# Crystals of space group Cm: calculated band gap, volume per atom and effective hole mass

The table below lists the band gap, volume per atom and effective hole mass of 8 crystals of space group Cm, all calculated with PBE in VASP 6.6.1.

\begin{tabular}{lrrr}
\hline
crystal & band gap (eV) & volume per atom (Å³) & hole mass (mₑ) \\
\hline
Y3ScZrHfO10 & 4.415 & 15.26 & 1.771 \\
Y3AlInN5 & 1.850 & 14.07 & 1.014 \\
Si4GeC5 & 1.421 & 10.82 & 0.468 \\
Y5GaN6 & 1.008 & 16.51 & 0.434 \\
Sc2AlGaN4 & 1.020 & 10.43 & 0.422 \\
Al5BP6 & 1.080 & 19.22 & 0.411 \\
Al6SbAsP4 & 0.675 & 22.69 & 0.282 \\
Cd4Te3Se & 0.388 & 34.61 & 0.145 \\
\hline
\end{tabular}

Of the crystals listed, Y3ScZrHfO10 has the largest band gap (4.415 eV), while the smallest band gap belongs to Cd4Te3Se (0.388 eV). In these crystals, a larger effective hole mass generally goes along with a larger band gap. Comparing Y5GaN6 with Al5BP6 shows a departure from the tendency: Y5GaN6 has the larger effective hole mass (0.434 mₑ versus 0.411 mₑ) but the smaller band gap (1.008 eV versus 1.080 eV). Taking the 3 crystals that contain yttrium as one group, their mean band gap comes to 2.424 eV, against 0.917 eV for all other crystals in the table.

As a rule, PBE underestimates band gaps relative to measurement.